Please find below the volume per atom, maximum zone-centre phonon frequency without LO shift and density of 9 crystals of two elements, which I calculated with LAK in VASP.

| crystal | structure | volume per atom (Å³) | max. phonon at Γ, no LO shift (cm⁻¹) | density (g/cm³) |
|---|---|---|---|---|
| HfN | rock salt | 11.762 | 488.20 | 13.6 |
| TaRu | CsCl type | 16.349 | 148.24 | 14.3 |
| BN | wurtzite | 5.975 | 1149.72 | 3.4 |
| InAs | zinc blende | 29.990 | 203.08 | 5.3 |
| Mg3Sb2 | P-3m1 | 26.858 | 249.26 | 3.9 |
| TaC | zinc blende | 14.260 | 614.75 | 11.2 |
| BaSe | rock salt | 38.217 | 105.64 | 4.7 |
| SnO2 | P4_2/nmc | 11.747 | 740.54 | 7.1 |
| AlIr | CsCl type | 13.527 | 296.95 | 13.5 |

The maximum zone-centre phonon frequency without LO shift ranges from 105.64 cm⁻¹ for BaSe to 1149.72 cm⁻¹ for BN. There is a general tendency for the volume per atom to be smaller where the maximum zone-centre phonon frequency without LO shift is higher. This does not hold for InAs and TaRu. The maximum zone-centre phonon frequency without LO shift of InAs is higher, at 203.08 cm⁻¹ against 148.24 cm⁻¹, but its volume per atom is larger, at 29.990 Å³ against 16.349 Å³.